## Films with (101) faces compared by electron affinity, mean nearest-neighbour distance and minimum direct gap

Collected here are 9 films with (101) faces together with their electron affinity, mean nearest-neighbour distance and minimum direct gap, as calculated in VASP 6.6.1 with PBEsol.

```
crystal        crystal structure                    film  electron affinity (eV)  mean nearest-neighbour distance (Å)  minimum direct gap (eV)
NaReO4(101)               I4_1/a                   9.8 Å                     3.4                                1.855                    3.713
ZrGeO4(101)               I4_1/a                   4.4 Å                     3.8                                1.799                    3.413
TiO2(101)                      –  10 Å, O at the surface                     4.7                                1.841                    2.094
GeO2(101)                 rutile                   9.7 Å                     5.7                                1.815                    1.691
Ti2SO3(101)                    –  10 Å, S at the surface                     5.7                                1.903                    1.576
Ba3In2O6(101)             I4/mmm                  12.3 Å                     3.5                                2.236                    1.266
PtS(101)                       –   9 Å, S at the surface                     5.1                                2.261                    0.611
Pt3SeS2(101)                   –  9 Å, Se at the surface                     5.0                                2.282                    0.286
Pt3S2O(101)                    –   9 Å, O at the surface                     5.0                                2.155                    0.278
```

The mean nearest-neighbour distance and the minimum direct gap largely run against each other: a larger mean nearest-neighbour distance usually comes with a smaller minimum direct gap. NaReO4(101) and GeO2(101) provide a counterexample. The mean nearest-neighbour distance of NaReO4(101) is larger (1.855 Å against 1.815 Å), but the minimum direct gap of NaReO4(101) is larger (3.713 eV against 1.691 eV). The comparison of PtS(101) and Pt3S2O(101) gives one more exception, because PtS(101) has the larger mean nearest-neighbour distance (2.261 Å against 2.155 Å) and still a minimum direct gap that is larger, namely 0.611 eV for PtS(101) compared with 0.278 eV for Pt3S2O(101). Among these crystals, Pt3S2O(101) has the smallest minimum direct gap, 0.278 eV, and NaReO4(101) the largest, 3.713 eV.